Table of volume per atom, density and formation energy for crystals that contain copper

This entry lists 16 crystals that contain copper together with their volume per atom, density and formation energy, which I obtained from rev-vdW-DF2 calculations in VASP 6.6.1.

| crystal | structure | volume per atom (Å³) | density (g/cm³) | formation energy (eV/atom) |
|---|---|---|---|---|
| CuPH4 | Cmmm | 8.19 | 3.33 | 0.488 |
| CuSe | wurtzite | 20.36 | 5.81 | -0.095 |
| Cu3Se2S | P4/nmm | 18.21 | 5.79 | -0.105 |
| Cu2TeS | P4mm | 19.26 | 6.18 | -0.132 |
| VCuTeSe | Pmm2 | 22.20 | 6.00 | -0.217 |
| VCuP2Se6 | C2 | 22.08 | 4.89 | -0.224 |
| CuBiNF | R3m | 14.57 | 8.70 | -0.228 |
| Cu2TeBr2 | Pmmm | 29.68 | 4.64 | -0.242 |
| CuO2 | rutile | 9.60 | 5.51 | -0.261 |
| Al2CuGeSe5 | P3m1 | 20.51 | 5.26 | -0.509 |
| Cu3GeO4 | Cm | 11.21 | 6.06 | -0.712 |
| Al2CuPbS5 | P3m1 | 18.69 | 4.79 | -0.762 |
| ZnCuO2 | Pmma | 12.53 | 5.33 | -0.834 |
| CuBiCl2O | Cmcm | 18.89 | 6.32 | -0.891 |
| ZnCuSnO3 | P4mm | 15.09 | 5.42 | -1.032 |
| Ca3Cu2Cl2O4 | I4/mmm | 14.29 | 4.04 | -2.179 |

The formation energy ranges from -2.179 eV/atom for Ca3Cu2Cl2O4 to 0.488 eV/atom for CuPH4. The formation energy and the volume per atom appear unrelated here.